For 6 crystals that contain bromine, the table lists the Young's modulus and refractive index as computed with r2SCAN. I ran all calculations in the unnamed plane-wave code.

| crystal | structure | Young's modulus (GPa) | long-wavelength refractive index |
|---|---|---|---|
| AgBr | zinc blende | 7 | 2.00 |
| AgBr | rock salt | 28 | 2.29 |
| K4IBr2Cl | I4/mmm | 24 | 1.66 |
| Ba4I2BrClF4 | I4mm | 39 | 1.77 |
| Au2BrCl | I4_1md | 6 | 2.19 |
| Ag4Br3Cl | P-43m | 6 | 1.97 |

No consistent trend links the refractive index to the Young's modulus among these crystals.